# Crystals of space group R3m compared by density, volume per atom and band gap

For 8 crystals of space group R3m, the density, volume per atom and band gap given here were computed with PBEsol, using GPAW 26.7.0. No calculation lies behind the mean atomic mass, which is determined by the composition given in the formula.

\begin{tabular}{lrrrr}
\hline
crystal & mean atomic mass (u) & density (g/cm³) & volume per atom (Å³) & band gap (eV) \\
\hline
SiPbAs2 & 96.28 & 6.01 & 26.617 & 0.0 \\
In2TeC & 92.31 & 6.34 & 24.188 & 0.0 \\
CdSnBiP & 117.77 & 6.42 & 30.479 & 0.0 \\
NbCrCN & 42.73 & 7.31 & 9.711 & 0.0 \\
LiGaS2 & 35.20 & 2.93 & 19.976 & 0.6 \\
Sc2SeC & 45.22 & 3.66 & 20.530 & 0.7 \\
Cs4SnTeS3 & 97.13 & 4.03 & 39.993 & 1.8 \\
Ge2SiN4 & 32.77 & 5.76 & 9.454 & 1.9 \\
\hline
\end{tabular}

Sorting the table by density shows the band gap changing in the opposite direction in most cases, if not in all. Not every pair follows it, however. For Ge2SiN4 the density is 5.76 g/cm³ and for LiGaS2 it is 2.93 g/cm³, so Ge2SiN4 has the higher density, but its band gap of 1.9 eV is larger than the 0.6 eV found for LiGaS2.